# Calculated effective hole masses of crystals that contain phosphorus

Below we give the effective hole masses for 13 crystals that contain phosphorus, as calculated with PBE+D3 in CP2K. The crystal structures come from a prior relaxation with PBEsol. Unlike the other columns, the mean atomic mass is not a calculated result. It follows from the formula alone.

| crystal | structure | hole mass (mₑ) | mean atomic mass (u) |
|---|---|---|---|
| CaCd2P2 | P-3m1 | 0.18 | 65.37 |
| Al4GaInP6 | C222 | 0.30 | 39.86 |
| BP | wurtzite | 0.37 | 20.89 |
| Al4GaIn3As2P6 | Pm | 0.24 | 53.61 |
| Al5As4P | R3m | 0.27 | 46.56 |
| Al3GaIn3P7 | R3m | 0.30 | 50.85 |
| Al2SbP | P-4m2 | 0.24 | 51.67 |
| Al5As2P3 | I-4m2 | 0.33 | 37.77 |
| Al5SbAs3P | R3m | 0.29 | 51.24 |
| InP | zinc blende | 0.12 | 72.90 |
| Al5In2P7 | I-4m2 | 0.33 | 41.53 |
| BaLiGaP2 | I-4m2 | 0.25 | 55.19 |
| Al4Ga3InAs2P6 | Pm | 0.23 | 47.98 |

The effective hole mass and the mean atomic mass run in opposite directions: where the effective hole mass is larger, the mean atomic mass is usually lower. Compared with Al4Ga3InAs2P6, BaLiGaP2 has a larger effective hole mass (0.25 mₑ against 0.23 mₑ), yet a higher mean atomic mass (55.19 u against 47.98 u), contrary to the trend.